I calculated the band gaps of 10 crystals of space group Fm-3m with TPSS in VASP, and the table below lists the results. I used structures relaxed beforehand with PBEsol. I took the mean atomic mass from the formula, not from the calculations.

| crystal | band gap (eV) | mean atomic mass (u) |
|---|---|---|
| W3Mo | 0.00 | 162 |
| FeNi6Pt | 0.00 | 75 |
| ZrNbPb2O6 | 0.00 | 69 |
| TiMnPb2O6 | 0.64 | 61 |
| Sr2TiMnO6 | 1.16 | 37 |
| Ti2SnPbO6 | 1.25 | 52 |
| CaTi2SnO6 | 1.40 | 35 |
| Sr2YVO6 | 1.51 | 41 |
| Sr2VInO6 | 1.76 | 44 |
| Sr2ZrTiO6 | 2.59 | 41 |

I split the table: the 4 crystals that contain strontium average 1.75 eV in band gap, the remaining ones 0.55 eV. On the whole the mean atomic mass falls as the band gap rises, with some exceptions. Compare Sr2VInO6 and Sr2TiMnO6. The band gap of Sr2VInO6 is larger (1.76 eV against 1.16 eV), and still its mean atomic mass is higher (44 u against 37 u).

These calculations don't tell me whether all of these crystals can actually be made. Some exist only on paper.